Calculations with LDA in VASP were carried out for 13 point defects in crystals that contain carbon, and the resulting density of states near the Fermi level and change in volume per atom are collected below.

| crystal | crystal structure | defect | DOS within 0.4 eV of the Fermi level (states/eV per atom) | change in volume (%) |
|---|---|---|---|---|
| TiTa2NbC4 | Cmmm | 25% Ge | 0.404 | 14.91 |
| TaNbC2 | P-6m2 | S-doped, cell of 32 atoms | 0.414 | 2.50 |
| YTaC2 | R-3m | Hf-doped, cell of 28 atoms | 0.202 | 0.95 |
| TaSiC2 | P3m1 | Al-doped, cell of 36 atoms | 0.310 | 0.91 |
| NbSi2C3 | P3m1 | 5.56% B | 0.287 | 0.50 |
| TaMoC2 | P-6m2 | Nb-doped, cell of 36 atoms | 0.480 | −0.01 |
| Ti3Mo3C2N4 | P3m1 | 8.33% O | 0.442 | −0.05 |
| AlW3C2 | P6_3/mmc | 16.7% Ga | 0.602 | −0.19 |
| HfMoCO | P3m1 | 11.1% Nb | 0.419 | −0.44 |
| Ti2AlC | P6_3/mmc | 25% Zn | 0.486 | −0.57 |
| HfTaC2 | R-3m | 12.5% N | 0.268 | −0.69 |
| HfC | rock salt | 12.5% Nb | 0.170 | −1.36 |
| Mo3Si5C8 | P3m1 | 12.5% N | 0.419 | −1.68 |

A clear connection between the change in volume per atom and the density of states near the Fermi level is not apparent in these data. At the ends of the range of the change in volume per atom stand TiTa2NbC4 with 25% Ge (14.91 %) and Mo3Si5C8 with 12.5% N (−1.68 %). Averaged over the 3 crystals that contain niobium, the change in volume per atom is 5.97 %. For the remaining crystals the average is −0.31 %.